A table of maximum zone-centre phonon frequency without LO shift, Young's modulus, minimum optical phonon frequency and bulk modulus for crystals of space group P2/m that contain iron

This table gathers 10 crystals of space group P2/m that contain iron and gives the maximum zone-centre phonon frequency without LO shift, Young's modulus, minimum optical phonon frequency and bulk modulus of each, as PET-OMat-S predicts them in UPET 0.3.1.

| crystal | max. phonon at Γ, no LO shift (cm⁻¹) | Young's modulus (GPa) | min. optical phonon at Γ (cm⁻¹) | bulk modulus (GPa) |
|---|---|---|---|---|
| MnFeB8 | 901.04 | 449 | 264.98 | 256.2 |
| Fe2Ni8PdPt | 266.94 | 213 | 79.13 | 171.0 |
| MnFe7 | 313.70 | 210 | 106.00 | 151.6 |
| MnFe2Pt3 | 236.94 | 205 | 57.62 | 178.2 |
| Al3Ga3Fe2 | 421.48 | 177 | 72.89 | 110.3 |
| Fe2CoNi | 290.54 | 172 | 78.70 | 180.7 |
| MnFe2Pd3 | 233.55 | 170 | 56.88 | 133.0 |
| MnFe2Ni3 | 276.68 | 169 | 112.75 | 119.1 |
| MnFe2CoNi2 | 282.06 | 166 | 78.29 | 162.6 |
| Mn4Fe3Pd3Pt2 | 241.37 | 151 | 65.42 | 108.5 |

The highest minimum optical phonon frequency belongs to MnFeB8 (264.98 cm⁻¹) and the lowest to MnFe2Pd3 (56.88 cm⁻¹). Crystals with a higher maximum zone-centre phonon frequency without LO shift mostly have a higher minimum optical phonon frequency as well. The trend does not hold for Al3Ga3Fe2 and MnFe2Ni3. The maximum zone-centre phonon frequency without LO shift of Al3Ga3Fe2 (421.48 cm⁻¹) exceeds that of MnFe2Ni3 (276.68 cm⁻¹), while the minimum optical phonon frequency of Al3Ga3Fe2 (72.89 cm⁻¹) is lower than the 112.75 cm⁻¹ of MnFe2Ni3. MnFe2CoNi2 likewise defies the tendency when set against Fe2Ni8PdPt. Its maximum zone-centre phonon frequency without LO shift reaches 282.06 cm⁻¹, while Fe2Ni8PdPt stops at 266.94 cm⁻¹. Yet the minimum optical phonon frequency of MnFe2CoNi2, 78.29 cm⁻¹, is lower than that of Fe2Ni8PdPt, 79.13 cm⁻¹. Replacing one element by the next in its group moves the minimum optical phonon frequency up at some steps and down at others, as in MnFe2Ni3 112.75 cm⁻¹, MnFe2Pd3 56.88 cm⁻¹, MnFe2Pt3 57.62 cm⁻¹.